The following values are calculated, not measured: formation energy, elastic constant C44 and bulk modulus for 10 crystals of three elements, obtained with MACE-MPA-0 in MACE.

```
crystal    structure  formation energy (eV/atom)  C44 (GPa)  bulk modulus (GPa)
Lu2Hf2O7       Fd-3m                     −3.7277       93.3                 193
Mg2ZrO4       spinel                     −3.0550       65.6                 131
Ti3Nb2N5        R-3m                     −1.4727      196.9                 276
CoIr2Si6       P-3m1                     −0.4791       34.7                 176
Al2Au3Pd3       R-3m                     −0.4528       25.0                 104
TaAl2Ir        I-4m2                     −0.4491       59.3                 210
Nb3W2Si3    P6_3/mcm                     −0.4339       57.8                 230
GaCuS2          R-3m                     −0.3867        7.8                  71
TaCo2Rh       P4/mmm                     −0.3467      165.8                 266
ZnCo3C         Pm-3m                     −0.0261       74.2                 202
```

Lu2Hf2O7 shows the lowest formation energy (−3.7277 eV/atom), and ZnCo3C the highest (−0.0261 eV/atom). Within this table, knowing the formation energy of a crystal tells one little about its elastic constant C44.